Computed lattice parameter a and minimum direct gap for crystals of space group I-4 that contain oxygen

The entries in the table are the lattice parameter a and minimum direct gap of 6 crystals of space group I-4 that contain oxygen, computed with AM05 in VASP. Unlike the other columns, the mean atomic mass needs no calculation. It is fixed by the formula alone.

```
crystal    a (Å)  mean atomic mass (u)  minimum direct gap (eV)
Ga2CdO4     4.92                 45.12                      1.9
YV2AlO8     4.79                 28.81                      2.0
LuYV2O8     5.00                 41.15                      2.6
K2BaGeO4    5.88                 44.02                      3.1
Zr2TiGeO8   4.91                 35.91                      3.4
BPO4        4.43                 17.63                      7.6
```

The lattice parameter a and the mean atomic mass go roughly hand in hand: a larger lattice parameter a usually comes with a higher mean atomic mass. The trend does not hold for LuYV2O8 and Ga2CdO4. With 5.00 Å, LuYV2O8 has the larger lattice parameter a (against 4.92 Å for Ga2CdO4), but its mean atomic mass is lower: 41.15 u against 45.12 u. The largest lattice parameter a in the table belongs to K2BaGeO4 (5.88 Å), the smallest to BPO4 (4.43 Å).